### Calculated density and mean nearest-neighbour distance of crystals of space group P4/mmm

Below are density and mean nearest-neighbour distance for 10 crystals of space group P4/mmm, as obtained from calculations with CHGNet 0.3.0 in the chgnet package. The column for mean atomic mass is computed from the formula alone.

| crystal | density (g/cm³) | mean atomic mass (u) | mean nearest-neighbour distance (Å) |
|---|---|---|---|
| Cd2TeSe | 6.733 | 108 | 2.931 |
| BaCaSeO | 4.451 | 68 | 2.859 |
| Mn2ZnAu | 9.815 | 93 | 2.724 |
| Al2NiPt | 9.543 | 77 | 2.558 |
| MnNi | 7.612 | 57 | 2.525 |
| CaHf2W2S6 | 7.536 | 87 | 2.522 |
| CdSnO2 | 7.146 | 66 | 2.472 |
| MnFe2Ni | 8.830 | 56 | 2.423 |
| LaGdV2O6 | 6.778 | 49 | 2.120 |
| La2AlCoO6 | 6.761 | 46 | 2.066 |

Of all entries, Cd2TeSe shows the largest mean nearest-neighbour distance (2.931 Å) and La2AlCoO6 the smallest (2.066 Å). A larger mean nearest-neighbour distance mostly goes with a higher mean atomic mass in this table. The tendency does not hold for BaCaSeO compared with CaHf2W2S6. With mean nearest-neighbour distance values of 2.859 Å and 2.522 Å, their mean atomic masses are 68 u and 87 u, so the mean atomic mass of BaCaSeO is lower.